Crystals that contain oxygen compared by maximum zone-centre phonon frequency without LO shift and Young's modulus

Using MACE-MPA-0+D3(BJ) in MACE, we computed the maximum zone-centre phonon frequency without LO shift and Young's modulus of 10 crystals that contain oxygen. The table summarizes what came out.

```
crystal            max. phonon at Γ, no LO shift (cm⁻¹)  Young's modulus (GPa)
BaSrSO (P4/mmm)                                     228                     81
ZnO (wurtzite)                                      521                    107
Ba2YBiO6 (P4/mmm)                                   655                    164
ZnCdGeO4 (Pmma)                                     720                    146
La2TaNbO8 (P2)                                      755                    152
LaScAl2O6 (P-3m1)                                   799                    168
LuScTa2O8 (P2)                                      810                    165
LiCu7O4 (P2/m)                                      829                     27
Lu3NbO7 (Cmcm)                                      924                    202
SnSiO4 (P-3m1)                                     1099                     33
```

Of the crystals listed, SnSiO4 has the highest maximum zone-centre phonon frequency without LO shift (1099 cm⁻¹) and BaSrSO has the lowest maximum zone-centre phonon frequency without LO shift (228 cm⁻¹). The maximum zone-centre phonon frequency without LO shift and the Young's modulus of these crystals do not follow each other in any clear way.